For 18 crystals that contain niobium, the following table gives the elastic constant C11 and phonon-limited resistivity at 300 K as calculated with r2SCAN in the unnamed plane-wave code.

```
crystal                    C11 (GPa)  resistivity from phonons at 300 K (μΩ cm)
NbMo2CN2 (P-6m2)               662.3                                      15.29
TaNbN2 (P-3m1)                 652.6                                      21.72
TaNb2CN2 (P-6m2)               582.2                                      20.46
TiNb2N3 (P-6m2)                577.3                                      58.69
TiNbC2 (P4/mmm)                569.7                                      18.49
HfNbN2 (P-6m2)                 561.0                                      34.83
HfNbC2 (P4/mmm)                540.2                                      23.12
TaNbRuW (F-43m)                465.5                                      18.09
Nb3W5 (Im-3m)                  435.7                                       3.92
Nb2C (CdI2 type)               426.4                                      23.04
NbMo3 (P4/mmm)                 382.4                                       4.57
BaNbO3 (cubic perovskite)      340.1                                      10.39
NbZn2 (cubic Laves)            295.0                                      21.75
TiNbMo2 (Heusler)              292.6                                      13.76
TaNb (CsCl type)               265.4                                      16.38
Nb2Si (CdI2 type)              213.0                                      16.97
TaNbGe (P3m1)                  200.7                                      24.81
HfNbSi (P3m1)                  196.1                                      28.39
```

Across the table, the elastic constant C11 gives no clear indication of the phonon-limited resistivity at 300 K. Of the crystals in the table, 5 contain nitrogen. Their mean elastic constant C11 is 607.1 GPa, that of the others 355.6 GPa. A close match in elastic constant C11, 582.2 GPa for TaNb2CN2 and 577.3 GPa for TiNb2N3, comes here with a clear gap in phonon-limited resistivity at 300 K, 20.46 μΩ cm against 58.69 μΩ cm.

Whether every crystal in this list can be made remains open, since calculations like these do not address it. Some are known only on paper.